Computed volume per atom, formation energy and band gap for crystals of space group P6_3/mmc

Calculated volume per atom, formation energy and band gap (method r2SCAN+rVV10, code unnamed) are tabulated for 12 crystals of space group P6_3/mmc.

| crystal | volume per atom (Å³) | formation energy (eV/atom) | band gap (eV) |
|---|---|---|---|
| Rb3Mo2Cl9 | 26.417 | -1.77 | 1.4 |
| Rb3W2Cl9 | 26.235 | -1.64 | 1.3 |
| Rb3Cr2Cl9 | 25.801 | -1.97 | 2.4 |
| MoTe2 | 25.681 | -0.31 | 0.9 |
| Ba3BPO3 | 22.038 | -2.54 | 1.7 |
| CaClF | 17.751 | -3.52 | 6.2 |
| Zr2InN | 17.326 | -1.28 | 0.0 |
| Hf2InN | 16.559 | -1.19 | 0.0 |
| Ta2Al3Rh | 15.114 | -0.62 | 0.0 |
| InAuO2 | 14.565 | -1.20 | 0.3 |
| Al3Co | 13.693 | -0.37 | 0.0 |
| Mn3Ir | 11.304 | 0.12 | 0.0 |

Replacing one element by the next one down its group lowers the band gap each time: Rb3Cr2Cl9 2.4 eV, Rb3Mo2Cl9 1.4 eV, Rb3W2Cl9 1.3 eV. Where the formation energy is higher, the band gap is usually smaller. The trend does not hold for MoTe2 compared with Zr2InN. With a formation energy of -0.31 eV/atom against -1.28 eV/atom, MoTe2 still has the larger band gap, 0.9 eV against 0.0 eV.